Calculated with r2SCAN in VASP 6.6.1: mean nearest-neighbour distance and minimum direct gap of 10 crystals of space group C2/m that contain oxygen.

\begin{tabular}{lrr}
\hline
crystal & mean nearest-neighbour distance (Å) & minimum direct gap (eV) \\
\hline
LaInAu2O4 & 2.081 & 1.8 \\
ZnPb2O3 & 2.103 & 2.3 \\
LaTaPb2O6 & 2.129 & 2.4 \\
Sr2PtSeO6 & 1.983 & 2.6 \\
LaScAu2O4 & 2.072 & 2.7 \\
ZrHf2TiO8 & 2.015 & 2.9 \\
NaTi2BiO6 & 1.940 & 3.2 \\
Zr3Si2O10 & 1.818 & 3.4 \\
ZrSi3O8 & 1.805 & 3.6 \\
Si3GeO8 & 1.774 & 4.8 \\
\hline
\end{tabular}

The table shows a tendency: a larger mean nearest-neighbour distance goes mostly with a smaller minimum direct gap. The tendency does not always hold. For LaTaPb2O6, the mean nearest-neighbour distance is larger than for LaInAu2O4 (2.129 Å against 2.081 Å), and still its minimum direct gap is larger (2.4 eV against 1.8 eV).